Substitution energy and change in volume per atom of point defects in crystals that contain germanium

This entry collects substitution energy and change in volume per atom for 8 point defects in crystals that contain germanium. None of the values is measured: I calculated all of them in GPAW with PBEsol.

```
crystal,crystal structure,defect,substitution energy (eV),change in volume (%)
RuGe,P2_13,"P-doped, cell of 32 atoms",-0.320,-0.24
SiGe7,P3m1,"Ga-doped, cell of 48 atoms",0.103,0.30
SiGe9,I-4m2,"Al-doped, cell of 30 atoms",0.438,0.33
Si4Ge3,Imm2,"B-doped, cell of 28 atoms",0.854,-3.22
Si3Ge4Sn,Cm,"Bi-doped, cell of 32 atoms",1.218,2.49
Si3Ge,R3,"Bi-doped, cell of 24 atoms",1.369,2.71
Ge3N4,Fd-3m,"In-doped, cell of 28 atoms",2.108,3.24
GeO2,P4_2/mnm,"In-doped, cell of 24 atoms",2.928,4.98
```

The substitution energy ranges from -0.320 eV for P-doped RuGe to 2.928 eV for In-doped GeO2. On the whole, the substitution energy is higher where the change in volume per atom is larger. Ga-doped SiGe7 has a larger change in volume per atom than B-doped Si4Ge3 (0.30 % against -3.22 %), yet its substitution energy is lower: 0.103 eV against 0.854 eV. The defect energies are for neutral defects, with atoms exchanged with the pure elements.